**Calculated maximum zone-centre phonon frequency without LO shift and effective electron mass for crystals of space group P2_1/c that contain oxygen**

Below are the maximum zone-centre phonon frequency without LO shift and effective electron mass for 8 crystals of space group P2_1/c that contain oxygen, calculated with r2SCAN as implemented in the unnamed plane-wave code.

```
crystal    max. phonon at Γ, no LO shift (cm⁻¹)  electron mass (mₑ)
SiO2                                       1249                 0.5
GeO2                                       1049                 0.4
ZrSiO4                                      851                 1.0
SnSiO4                                      850                 0.3
SnO2                                        830                 0.2
HfGeO4                                      813                 0.5
SiGeO4                                      800                 0.3
MgSc2GeO6                                   713                 1.8
```

Comparing the effective electron mass with the maximum zone-centre phonon frequency without LO shift row by row, no consistent pattern shows up. Looking at the effective electron mass, the extremes are MgSc2GeO6 at 1.8 mₑ and SnO2 at 0.2 mₑ. The series SiO2 0.5 mₑ, GeO2 0.4 mₑ, SnO2 0.2 mₑ changes only one element, moving down a group, and the effective electron mass decreases each time.